Maximum zone-centre phonon frequency without LO shift, lattice parameter a and band gap across crystals of space group P312 that contain oxygen

Below are 7 crystals of space group P312 that contain oxygen. For each one, the table gives maximum zone-centre phonon frequency without LO shift, lattice parameter a and band gap. The values come from PBE calculations in VASP. Keep in mind that some of these crystals exist only on paper. The calculations do not show which ones can be made.

```
crystal	max. phonon at Γ, no LO shift (cm⁻¹)	a (Å)	band gap (eV)
LaTiBiO6	611	5.4092	1.64
LiNiBrO6	643	4.8291	1.00
LaTiSbO6	644	5.2733	2.81
LiNiIO6	660	4.9688	1.10
LaTiAsO6	669	5.0973	2.57
LiNiClO6	701	4.6830	1.09
BaMoGeO6	735	5.2000	1.66
```

As a rule, a larger band gap comes with a larger lattice parameter a. The rule is not strict. The tendency does not hold for LaTiAsO6 and LaTiBiO6. The band gap is 2.57 eV for LaTiAsO6 and 1.64 eV for LaTiBiO6. The lattice parameter a is 5.0973 Å for LaTiAsO6 and 5.4092 Å for LaTiBiO6, so smaller for LaTiAsO6. Split the table in two. The 3 crystals that contain nickel have a mean lattice parameter a of 4.8270 Å. The rest have a mean of 5.2450 Å.